### Basal-plane lattice thermal conductivity at 300 K and volume per atom of crystals of space group P-3m1

Using PET-OMAD-S as implemented in UPET, we obtain the basal-plane lattice thermal conductivity at 300 K and volume per atom of 10 crystals of space group P-3m1, shown in the table. The mean atomic mass is fixed by the formula and needs no calculation.

| crystal | basal-plane lattice thermal conductivity at 300 K (W/(m K)) | volume per atom (Å³) | mean atomic mass (u) |
|---|---|---|---|
| ScAgSe2 | 1.1 | 20.786 | 78 |
| CaCd2P2 | 3.3 | 21.647 | 65 |
| CaZn2As2 | 4.5 | 20.356 | 64 |
| CaMg2As2 | 5.5 | 22.895 | 48 |
| Ca2MgSe3 | 6.1 | 23.476 | 57 |
| CaZn2P2 | 6.3 | 18.501 | 47 |
| SrZn2N2 | 8.5 | 13.163 | 49 |
| Sc2GaN3 | 11.3 | 10.555 | 34 |
| Hf2SN2 | 17.4 | 13.910 | 83 |
| CaBe2P2 | 26.5 | 15.613 | 24 |

- In most cases, the crystal with the higher basal-plane lattice thermal conductivity at 300 K has the smaller volume per atom.
- The tendency does not hold for Ca2MgSe3 and ScAgSe2. With a basal-plane lattice thermal conductivity at 300 K of 6.1 W/(m K), Ca2MgSe3 exceeds ScAgSe2 (1.1 W/(m K)) in this respect, but its volume per atom of 23.476 Å³ is larger than that of ScAgSe2, which is 20.786 Å³.
- CaBe2P2 also departs from the trend. It has the higher basal-plane lattice thermal conductivity at 300 K (26.5 W/(m K) against 8.5 W/(m K) for SrZn2N2), yet its volume per atom is larger (15.613 Å³ against 13.163 Å³).
- With 26.5 W/(m K), CaBe2P2 tops the table in basal-plane lattice thermal conductivity at 300 K, and ScAgSe2 comes last with 1.1 W/(m K).